Calculated maximum atomic spin moment and mean nearest-neighbour distance of sheets that contain iodine

Below are 11 sheets that contain iodine. Their maximum atomic spin moment and mean nearest-neighbour distance were computed at the rev-vdW-DF2 level with VASP 6.6.1.

\begin{tabular}{lrrr}
\hline
crystal & form & max. spin moment of an atom (μB) & mean nearest-neighbour distance (Å) \\
\hline
CoI2O8 & 2 layers & 0.07 & 1.8281 \\
Fe2AsI & 4 layers & 2.36 & 2.4804 \\
CrPI & single layer & 2.30 & 2.5050 \\
NiICl & single layer & 1.30 & 2.5332 \\
MnNiI2Cl2 & single layer & 4.35 & 2.5583 \\
Cr2SbIBr2 & 2 layers & 3.40 & 2.5924 \\
CoI2 & parallel, I over a deeper I & 0.90 & 2.6494 \\
FeCuI4 & 2 layers & 3.42 & 2.7310 \\
LiAgReI6 & single layer & 2.22 & 2.7927 \\
NiPbI4 & 2 layers & 1.25 & 2.8613 \\
MnI2 & 2 layers & 4.34 & 2.8904 \\
\hline
\end{tabular}

Now we compare the mean nearest-neighbour distance with the maximum atomic spin moment. In this table, no clear relation between them can be seen. Of all the crystals, MnNiI2Cl2 has the largest maximum atomic spin moment, with 4.35 μB. At the other end stands CoI2O8, with 0.07 μB.